Properties of sheets that contain tin: layer spacing and minimum direct gap

Calculations with r2SCAN+D3(BJ), performed in the unnamed plane-wave code, provide the layer spacing and minimum direct gap of the 9 sheets that contain tin shown below.

| crystal | form | layer spacing (Å) | minimum direct gap (eV) |
|---|---|---|---|
| CdSn5O6 | 2 layers | 4.78 | 0.5 |
| Sn3Se5S | 2 layers | 6.21 | 1.1 |
| MgSn5O6 | 2 layers | 4.85 | 1.9 |
| Sn4Se5S3 | 3 layers | 6.16 | 1.2 |
| BaSnF4 | 2 layers | 10.86 | 3.8 |
| GeSnS4 | 3 layers | 5.55 | 1.8 |
| Zr2TiSnN4Cl4 | 3 layers | 8.04 | 1.7 |
| SnF4 | 2 layers | 3.89 | 4.8 |
| MgSn2O3 | 2 layers | 4.87 | 0.8 |

- Values of the minimum direct gap extend from 4.8 eV in the case of SnF4 to 0.5 eV in the case of CdSn5O6.
- The layer spacing and the minimum direct gap of these crystals show no evident connection.
- Averaged over the 3 crystals that contain oxygen, the minimum direct gap is 1.1 eV. The remaining crystals give a mean of 2.4 eV.